The table below gives the bulk modulus, volume per atom, formation energy and density of 12 crystals of space group I4/mcm. All values come from PBEsol calculations carried out in the unnamed plane-wave code.

\begin{tabular}{lrrrr}
\hline
crystal & bulk modulus (GPa) & volume per atom (Å³) & formation energy (eV/atom) & density (g/cm³) \\
\hline
Nb2Ni & 208.1 & 15.2 & -0.181 & 8.88 \\
Al5Pt & 110.2 & 16.7 & -0.434 & 5.46 \\
In2Rh & 93.6 & 19.5 & -0.347 & 9.42 \\
In2Ni & 90.8 & 18.1 & -0.153 & 8.83 \\
Th2Ag & 82.4 & 26.8 & -0.073 & 11.82 \\
Th2Cu & 82.4 & 24.4 & -0.088 & 11.98 \\
Th2Zn & 75.7 & 25.7 & -0.140 & 11.41 \\
Th2Al & 73.5 & 27.0 & -0.214 & 10.05 \\
La2Zn & 43.3 & 27.0 & -0.158 & 7.05 \\
GaTe & 31.8 & 26.3 & -0.201 & 6.23 \\
AlInTe2 & 29.1 & 28.9 & -0.347 & 5.70 \\
Na2Zn & 17.7 & 25.8 & 0.067 & 2.39 \\
\hline
\end{tabular}

On the whole, the volume per atom falls as the bulk modulus rises, although the trend admits exceptions. One exception concerns Th2Al and Na2Zn: Th2Al has the higher bulk modulus, 73.5 GPa compared with 17.7 GPa, but its volume per atom, 27.0 Å³, is larger than the 25.8 Å³ of Na2Zn.